Calculated maximum gap near the Fermi level, outward shift of the neighbours and maximum shift of a host atom of point defects in crystals that contain phosphorus

VASP 6.6.1 calculations with PBEsol provided the maximum gap near the Fermi level, outward shift of the neighbours and maximum shift of a host atom of the 7 point defects in crystals that contain phosphorus in the table.

```
crystal     crystal structure                                             defect  max. gap near the Fermi level (eV)  mean outward shift of neighbours (Å)  max. shift of a host atom (Å)
GaIn4P5                   R3m          P vacancy (site 1 of 5), cell of 29 atoms                                 0.3                                 -0.31                           0.34
AlIn5As2P4               P3m1  Al-on-In antisite (site 4 of 5), cell of 36 atoms                                 0.6                                 -0.14                           0.15
Ga5As4P                   R3m   P-on-As antisite (site 2 of 4), cell of 30 atoms                                 0.6                                 -0.07                           0.07
Ga4As3P                 P-43m                 As-on-P antisite, cell of 32 atoms                                 0.7                                  0.07                           0.07
Al4PN3                  P-43m                 P-on-Al antisite, cell of 32 atoms                                 0.7                                 -0.13                           0.26
K4ZnP2                   R-3m                       Zn vacancy, cell of 27 atoms                                 0.8                                 -1.05                           1.95
AlGa4In3P8                 Pm  Ga-on-In antisite (site 1 of 3), cell of 32 atoms                                 1.0                                 -0.13                           0.14
```

The outward shift of the neighbours tends to fall as the maximum shift of a host atom rises across the table. Contrary to this tendency, the outward shift of the neighbours of the P-on-Al antisite in Al4PN3 (-0.13 Å) is larger than that of the Al-on-In antisite in AlIn5As2P4 (-0.14 Å), even though the maximum shift of a host atom of the P-on-Al antisite in Al4PN3 (0.26 Å) is larger than that of the Al-on-In antisite in AlIn5As2P4 (0.15 Å).